Calculated transverse speed of sound, elastic constant C33, elastic constant C44 and mean nearest-neighbour distance of crystals of two elements

For 13 crystals of two elements, the table gives transverse speed of sound, elastic constant C33, elastic constant C44 and mean nearest-neighbour distance as calculated with HSE06 in the unnamed plane-wave code.

```
crystal           transverse speed of sound (km/s)  C33 (GPa)  C44 (GPa)  mean nearest-neighbour distance (Å)
Gd2C (R-3m)                                  1.906         66      13.20                                 2.50
Y2C (R-3m)                                   2.842        118      18.65                                 2.49
ZnSe (R3m)                                   2.358        118      24.58                                 2.47
ZnS (R3m)                                    2.909        142      29.36                                 2.35
TiAl (P4/mmm)                                4.672        193     125.32                                 2.81
Ti2In (P6_3/mmc)                             3.196        263      59.38                                 2.76
V2Ga (I4/mmm)                                3.854        265     120.33                                 2.55
CoGe2 (I4/mcm)                               2.894        308      36.25                                 2.47
Mn2Al (I4/mmm)                               4.583        348     177.54                                 2.38
Ti3N (P6_322)                                4.184        359      79.35                                 2.06
Ir3Ge (I4/mcm)                               2.682        539     127.51                                 2.51
WSi2 (I4/mmm)                                4.648        595     227.27                                 2.58
WB (I4_1/amd)                                3.837        645     254.05                                 2.10
```

TiAl has the highest transverse speed of sound, 4.672 km/s, and Gd2C the lowest, 1.906 km/s. As a rule, where the elastic constant C44 is higher, the transverse speed of sound is higher too.

Against this tendency, Ir3Ge has a higher elastic constant C44 than Ti2In (127.51 GPa against 59.38 GPa) and yet a lower transverse speed of sound (2.682 km/s against 3.196 km/s). One more counterexample is given by WB and TiAl. The elastic constant C44 of WB, 254.05 GPa, is higher than the 125.32 GPa of TiAl, yet the transverse speed of sound of WB, 3.837 km/s, is lower than the 4.672 km/s of TiAl.